Listed below are 8 crystals that contain tellurium together with their density, elastic constant C44 and minimum optical phonon frequency. All values were calculated with Stillinger-Weber using LAMMPS 22 Jul 2025.

| crystal | structure | density (g/cm³) | C44 (GPa) | min. optical phonon at Γ (cm⁻¹) |
|---|---|---|---|---|
| Hg3Te2S | P3m1 | 8.06 | 15 | 32.9 |
| Hg3TeSeS | P3m1 | 8.10 | 16 | 21.2 |
| Cd4Hg2Te5Se | P3m1 | 6.61 | 17 | 23.0 |
| Hg3TeS2 | P3m1 | 7.96 | 18 | 37.2 |
| ZnCd4Te4Se | R3m | 5.83 | 19 | 30.4 |
| Zn4Cd4Te7Se | P3m1 | 5.78 | 19 | 57.0 |
| Cd3HgTe2Se2 | P3m1 | 6.43 | 20 | 34.1 |
| Cd2Hg2TeS3 | P3m1 | 6.55 | 24 | 37.8 |

For Hg3TeSeS, a density of 8.10 g/cm³ is calculated, which is the highest in the table. The lowest density is that of Zn4Cd4Te7Se, 5.78 g/cm³. Elastic constant C44 and density tend to run in opposite directions: where the elastic constant C44 is higher, the density is mostly lower. This does not hold for every pair. Cd2Hg2TeS3 has a higher elastic constant C44 than Zn4Cd4Te7Se (24 GPa against 19 GPa), but a higher density (6.55 g/cm³ against 5.78 g/cm³). The 5 crystals that contain cadmium have a mean density of 6.24 g/cm³, the others one of 8.04 g/cm³.